Maximum gap near the Fermi level and maximum atomic spin moment for a set of point defects in crystals that contain oxygen

Here are the maximum gap near the Fermi level and maximum atomic spin moment I calculated for 8 point defects in crystals that contain oxygen, using HSE03 as implemented in VASP 6.6.1. For the structures, I took the ones previously relaxed with r2SCAN.

| crystal | crystal structure | defect | max. gap near the Fermi level (eV) | max. spin moment of an atom (μB) |
|---|---|---|---|---|
| ScIn3O6 | R3 | Ca-doped, cell of 40 atoms | 3.14 | 0.1 |
| MgZnMo2O8 | P2 | Ta-doped, cell of 24 atoms | 3.24 | 0.2 |
| Na2WO4 | spinel | Nb-doped, cell of 28 atoms | 5.28 | 0.2 |
| WO3 | ReO3 type | H interstitial, cell of 33 atoms | 0.68 | 0.4 |
| Mg4SiGeO8 | P3m1 | Mg vacancy (site 1 of 2), cell of 27 atoms | 4.24 | 0.4 |
| TiZn2O4 | P4_322 | Sb-doped, cell of 28 atoms | 3.02 | 0.6 |
| InCuO2 | R-3m | Cu-on-In antisite, cell of 28 atoms | 0.86 | 0.9 |
| MnAl2O4 | spinel | O vacancy, cell of 55 atoms | 3.34 | 4.5 |

Sorting the table by maximum gap near the Fermi level does not bring the maximum atomic spin moment into any recognisable order.